### Values of densities of states near the Fermi level in crystals of space group C2/m

The table covers 12 crystals of space group C2/m. Their densities of states near the Fermi level were obtained from calculations with r2SCAN in the unnamed plane-wave code. The crystal structures had been relaxed beforehand with PBEsol. Unlike the other columns, the mean atomic mass does not come from the calculations but from the formula.

```
crystal    DOS within 0.2 eV of the Fermi level (states/eV per atom)  mean atomic mass (u)
ZnAlIr4B4                                                      0.195                    90
CrAsP                                                          0.204                    53
Al4Cu3                                                         0.331                    43
Ta2NbTe6                                                       0.364                   136
Ni3Sn4                                                         0.382                    93
Ni2AsP                                                         0.400                    56
Nb3CrN4                                                        0.403                    48
Al4Co3                                                         0.469                    41
WMo2                                                           0.485                   125
Ni2Cu5                                                         0.487                    62
CoRhIr2                                                        0.932                   137
Nb5V2                                                          1.455                    81
```

Sorting by mean atomic mass leaves the density of states near the Fermi level without a recognizable pattern.